Shown below are 10 films with (001) faces that contain nickel with their work function and density of states near the Fermi level. All values were calculated with r2SCAN using VASP 6.6.1. All structures used here had previously been relaxed with PBE.

| crystal | crystal structure | film | work function (eV) | DOS within 0.2 eV of the Fermi level (states/eV per atom) |
|---|---|---|---|---|
| LaNiBN(001) | P4/nmm | 7.5 Å | 2.046 | 0.59 |
| ZrNi(001) | Cmcm | 6.1 Å | 3.847 | 1.02 |
| AlNi(001) | Pmmn | 15.3 Å | 3.924 | 0.55 |
| NiMo(001) | – | 11 Å, Mo at the surface | 4.201 | 1.46 |
| Ni3Ag2Sn2(001) | C2/m | 15.2 Å | 4.266 | 0.64 |
| Ni3Sn4(001) | C2/m | 10.2 Å | 4.383 | 0.58 |
| NiSi(001) | Pnma | 11.3 Å | 4.524 | 0.38 |
| Ni3Si2Ge(001) | – | 8 Å, Ge at the surface | 4.642 | 0.36 |
| Co3NiSi4(001) | P2_1 | 8.9 Å | 4.731 | 0.48 |
| LiNiO2(001) | I4_1/amd | 4.2 Å | 5.493 | 0.53 |

The density of states near the Fermi level ranges from 0.36 states/eV per atom for Ni3Si2Ge(001) to 1.46 states/eV per atom for NiMo(001). As a rule, a larger work function goes with a lower density of states near the Fermi level, though the pattern is not strict.

The trend does not hold everywhere. Compared with LaNiBN(001), NiMo(001) has a larger work function (4.201 eV against 2.046 eV), but its density of states near the Fermi level is higher (1.46 states/eV per atom against 0.59 states/eV per atom). Of the crystals listed, 3 contain silicon. Their mean density of states near the Fermi level is 0.41 states/eV per atom, while that of the others is 0.77 states/eV per atom.